Change in volume per atom, distance to the site's neighbours and density of states near the Fermi level for a set of point defects in crystals that contain molybdenum

The following values of the change in volume per atom, distance to the site's neighbours and density of states near the Fermi level refer to 8 point defects in crystals that contain molybdenum and were obtained from rVV10 calculations performed with the unnamed code.

| crystal | crystal structure | defect | change in volume (%) | mean distance to neighbours (Å) | DOS within 0.4 eV of the Fermi level (states/eV per atom) |
|---|---|---|---|---|---|
| ReMo3Te8 | Pmm2 | 3.12% Sb | -0.46 | 2.8051 | 0.333 |
| Mo4Te5Se3 | Pm | W-doped, cell of 24 atoms | 0.27 | 2.8018 | 0.362 |
| TiMoTe4 | P-6m2 | 11.1% V | -0.50 | 2.7610 | 0.415 |
| MoTe2 | P2_1/m | 12.5% As | -2.79 | 2.6903 | 0.416 |
| NbMoSe4 | Pmma | 25% Fe | -1.95 | 2.4908 | 0.440 |
| ZrMoTe4 | P2_1/m | 25% Ta | -1.09 | 2.8489 | 0.449 |
| NbMoTe4 | P-6m2 | W-doped, cell of 24 atoms | 0.06 | 2.7788 | 0.456 |
| ZrMo3Te8 | Pm | Bi-doped, cell of 24 atoms | 0.48 | 2.9851 | 0.554 |

At the upper end of the change in volume per atom values stands Bi-doped ZrMo3Te8, with 0.48 %. At the lower end stands MoTe2 with 12.5% As, with -2.79 %. A tendency can be seen for the change in volume per atom to be larger in those crystals whose distance to the site's neighbours is larger. One departure from this pattern concerns ZrMoTe4 with 25% Ta and W-doped NbMoTe4. The distance to the site's neighbours of ZrMoTe4 with 25% Ta is larger (2.8489 Å against 2.7788 Å), while its change in volume per atom is smaller (-1.09 % against 0.06 %).